The table below lists the density of states at the Fermi level and minimum optical phonon frequency of 9 crystals of two elements, all calculated with PBE in the unnamed plane-wave code.

```
crystal              DOS at the Fermi level (states/eV per atom)  min. optical phonon at Γ (cm⁻¹)
Pd4C (Pm-3m)                                                0.82                           −162.5
Nb2S5 (P2/m)                                                0.73                           −140.6
Nb2S5 (Cmmm)                                                0.65                           −113.7
ZrNb2 (Fmmm)                                                1.60                             71.1
AlAg (Pmmn)                                                 0.23                             91.2
TaZn2 (cubic Laves)                                         0.39                             91.6
LaB6 (Pm-3m)                                                0.13                            181.5
CoB (Cmcm)                                                  0.35                            189.6
CoSi2 (fluorite)                                            0.35                            324.1
```

The highest minimum optical phonon frequency belongs to CoSi2 (324.1 cm⁻¹), the lowest to Pd4C (−162.5 cm⁻¹). There is a rough inverse trend. A higher minimum optical phonon frequency usually comes with a lower density of states at the Fermi level. This does not hold for ZrNb2 and Nb2S5 (P2/m), though: the minimum optical phonon frequency of ZrNb2 is higher (71.1 cm⁻¹ compared with −140.6 cm⁻¹), yet its density of states at the Fermi level is higher than that of Nb2S5 (P2/m) (1.60 states/eV per atom compared with 0.73 states/eV per atom). CoSi2 and LaB6 are another exception: CoSi2 has the higher minimum optical phonon frequency (324.1 cm⁻¹ against 181.5 cm⁻¹), yet its density of states at the Fermi level is higher (0.35 states/eV per atom against 0.13 states/eV per atom). 3 of the crystals contain niobium. Their minimum optical phonon frequency averages −61.1 cm⁻¹, while the others come to 119.2 cm⁻¹.

Reading the table: any negative frequency is really an imaginary frequency, and it tells us the structure isn't stable in this arrangement.